Calculations with r2SCAN in the unnamed code supply the maximum zone-centre phonon frequency without LO shift, volume per atom and Fermi velocity of the 6 crystals of space group P4/mmm shown below.

```
crystal   max. phonon at Γ, no LO shift (cm⁻¹)  volume per atom (Å³)  mean Fermi velocity (×10⁵ m/s)
GaAuTeSe                                183.33                22.443                          10.800
ZnCdPt2                                 208.63                15.550                          11.061
Pt2WMo                                  219.82                15.235                           4.346
TaCo2Ag                                 263.72                13.293                           4.180
Li2MgSb                                 355.60                19.511                           8.702
ZrSiN2                                  522.23                11.398                           7.381
```

In general, a larger volume per atom is accompanied by a higher Fermi velocity, though the relation is not strict. The tendency does not hold for GaAuTeSe and ZnCdPt2. With a volume per atom of 22.443 Å³, GaAuTeSe lies above ZnCdPt2 at 15.550 Å³, yet the Fermi velocity of GaAuTeSe is lower, with 10.800 ×10⁵ m/s against 11.061 ×10⁵ m/s.